### Calculated density of states near the Fermi level and Fermi velocity for crystals that contain boron

This entry records density of states near the Fermi level and Fermi velocity of 9 crystals that contain boron. The values were calculated with r2SCAN+rVV10, using VASP. Before these calculations, the structures had been relaxed with r2SCAN. The mean atomic mass was not calculated but followed from the formula.

| crystal | DOS within 0.2 eV of the Fermi level (states/eV per atom) | mean Fermi velocity (×10⁵ m/s) | mean atomic mass (u) |
|---|---|---|---|
| InBSbAs (Pmm2) | 0.43 | 6.62 | 81 |
| YB2 (I4/mmm) | 0.55 | 5.36 | 37 |
| VCrB2 (Amm2) | 0.52 | 3.62 | 31 |
| TiVB2 (Amm2) | 0.45 | 3.83 | 30 |
| YB2 (P6/mmm) | 0.28 | 6.59 | 37 |
| NiB (Cmcm) | 0.27 | 5.08 | 35 |
| MoB2 (P6/mmm) | 0.48 | 6.69 | 39 |
| WB (Cmcm) | 0.37 | 7.03 | 97 |
| VWB2 (Amm2) | 0.42 | 4.86 | 64 |

The data gave no sign of a clear link between Fermi velocity and density of states near the Fermi level. At the top of the range in density of states near the Fermi level stood YB2 (I4/mmm) with 0.55 states/eV per atom, and at the bottom NiB with 0.27 states/eV per atom.